Distance to the site's neighbours, change in volume per atom and substitution energy of gallium-doped crystals

This table covers 20 gallium-doped crystals. It shows distance to the site's neighbours, change in volume per atom and substitution energy. Each value is an r2SCAN result from the unnamed code.

| crystal | crystal structure | defect | mean distance to neighbours (Å) | change in volume (%) | substitution energy (eV) |
|---|---|---|---|---|---|
| HgS | P6_3mc | Ga-doped, cell of 36 atoms | 2.323 | -0.670 | -0.99 |
| CoPtO2 | R-3m | Ga-doped, cell of 28 atoms | 2.021 | -0.153 | -1.43 |
| ZrSiO4 | I4_1/amd | Ga-doped, cell of 36 atoms | 1.793 | 1.973 | 6.33 |
| ScAgGe | P-62m | Ga-doped, cell of 54 atoms | 2.719 | -0.013 | 0.07 |
| W3MoSi8 | Cmmm | Ga-doped, cell of 36 atoms | 2.641 | 0.445 | 0.53 |
| CuAgHgGeTe4 | I-4 | Ga-doped, cell of 32 atoms | 2.636 | -0.334 | -0.79 |
| Mg2InAgS4 | I-42m | Ga-doped, cell of 40 atoms | 2.432 | 0.347 | 2.97 |
| Y5Si3 | P6_3/mcm | Ga-doped, cell of 32 atoms | 3.222 | 0.560 | 0.48 |
| InPt7 | Fm-3m | Ga-doped, cell of 64 atoms | 2.769 | -0.460 | -0.11 |
| HgPt2Se3 | P-3m1 | Ga-doped, cell of 36 atoms | 2.537 | 0.809 | 0.47 |
| Nb3In | Pm-3n | Ga-doped, cell of 32 atoms | 2.883 | -0.931 | -0.73 |
| AlCo2Si2 | P-3m1 | Ga-doped, cell of 45 atoms | 2.583 | 0.607 | 0.59 |
| WMoSi2Ge2 | Cmmm | Ga-doped, cell of 36 atoms | 2.672 | -0.035 | -0.24 |
| LiTaO3 | R3c | Ga-doped, cell of 40 atoms | 2.030 | 1.178 | 4.81 |
| Mg2Zn4Te3S3 | Cm | Ga-doped, cell of 36 atoms | 2.534 | 1.110 | 1.54 |
| Ti2SiGe | C2/m | Ga-doped, cell of 28 atoms | 2.814 | -0.006 | 0.04 |
| IrO2 | Pa-3 | Ga-doped, cell of 24 atoms | 2.000 | -0.669 | -2.16 |
| BN | wurtzite | Ga-doped, cell of 72 atoms | 1.792 | 2.314 | 4.56 |
| AlPt3 | Cu3Au type | Ga-doped, cell of 32 atoms | 2.766 | 0.184 | 1.02 |
| WSi2 | P6_222 | Ga-doped, cell of 27 atoms | 2.643 | 0.697 | 0.10 |

- Ga-doped BN has the largest change in volume per atom in the table, at 2.314 %. Ga-doped Nb3In has the smallest change in volume per atom, at -0.931 %.
- As a rule, a larger change in volume per atom goes with a higher substitution energy. Some crystals may not follow it.
- One exception is Ga-doped HgPt2Se3 compared with Ga-doped Mg2InAgS4. The change in volume per atom of Ga-doped HgPt2Se3 is larger (0.809 % against 0.347 %). Its substitution energy, 0.47 eV, is still lower than the 2.97 eV of Ga-doped Mg2InAgS4.
- The 3 crystals that contain indium have a mean change in volume per atom of -0.348 %. The others average 0.470 %.

All defects here are neutral. Energies refer to atoms exchanged with the pure elements.